### How crystals of two elements compare in Fermi velocity and formation energy

The Fermi velocity and formation energy of 14 crystals of two elements fill the table below. None of these numbers is measured. GPAW computes them all with PBE+D3(BJ).

```
crystal    structure  mean Fermi velocity (×10⁵ m/s)  formation energy (eV/atom)
TaS2             R3m                            2.77                       -1.19
MoN      zinc blende                            3.88                       -0.10
CoSe          P4/nmm                            2.32                       -0.24
NbAs2         I4/mmm                            8.11                       -0.48
CoI2          P4/mmm                            2.34                        0.18
InS        NiAs type                            7.34                       -0.49
Al2Ga      CdI2 type                           14.37                        0.01
NiTe            R-3m                            5.25                       -0.20
InTe       NiAs type                            8.35                       -0.28
TiTe2      CdI2 type                            4.55                       -0.70
MoAs2         I4/mmm                            5.53                       -0.06
ScSe     zinc blende                            4.18                       -1.25
ZnSe2      CdI2 type                            6.76                       -0.13
PdPb2         I4/mmm                            7.94                       -0.15
```

The Fermi velocity and the formation energy show no clear relation in this table. Between ScSe, at -1.25 eV/atom, and CoI2, at 0.18 eV/atom, lie the formation energies of all the other crystals.